### Calculated formation energy, transverse speed of sound and Young's modulus for crystals that contain aluminium

The following table covers 10 crystals that contain aluminium and gives their formation energy, transverse speed of sound and Young's modulus as calculated with PET-OMat-S in UPET. The mean atomic mass does not come from the calculations. It follows directly from the formula. Some of these crystals exist only on paper, and calculations of this kind do not show whether all of them can be made.

```
crystal       structure  formation energy (eV/atom)  transverse speed of sound (km/s)  mean atomic mass (u)  Young's modulus (GPa)
LaAlRu             Imma                     -0.4298                             2.190                    89                   93.4
Al4In4Sb5As3       Pmm2                     -0.1824                             2.296                    88                   64.0
AlCdSbS             R3m                     -0.4449                             2.260                    73                   57.4
Al3NiPtRh          P4mm                     -0.8795                             2.501                    73                  152.7
Al3SbAsP         C222_1                     -0.3771                             3.209                    51                   90.4
Al3CoNiRh          Immm                     -0.7442                             2.784                    50                  141.1
Zr3HfAl4N8        P-3m1                     -1.1990                             4.771                    42                  368.1
YSc8AlN10          Cmmm                     -1.8005                             5.744                    31                  346.6
YSc2Al3N6            Cm                     -1.4287                             4.782                    29                  254.6
Sc5Al2N7           C2/m                     -1.6840                             5.884                    27                  351.1
```

Crystals with a higher mean atomic mass mostly have a lower transverse speed of sound. The trend fails for Al4In4Sb5As3 against AlCdSbS: Al4In4Sb5As3 leads in mean atomic mass (88 u against 73 u), but its transverse speed of sound is higher (2.296 km/s against 2.260 km/s). The transverse speed of sound ranges from 2.190 km/s for LaAlRu up to 5.884 km/s for Sc5Al2N7. Splitting the table, the 4 crystals that contain nitrogen give a mean transverse speed of sound of 5.295 km/s, the remaining ones 2.540 km/s.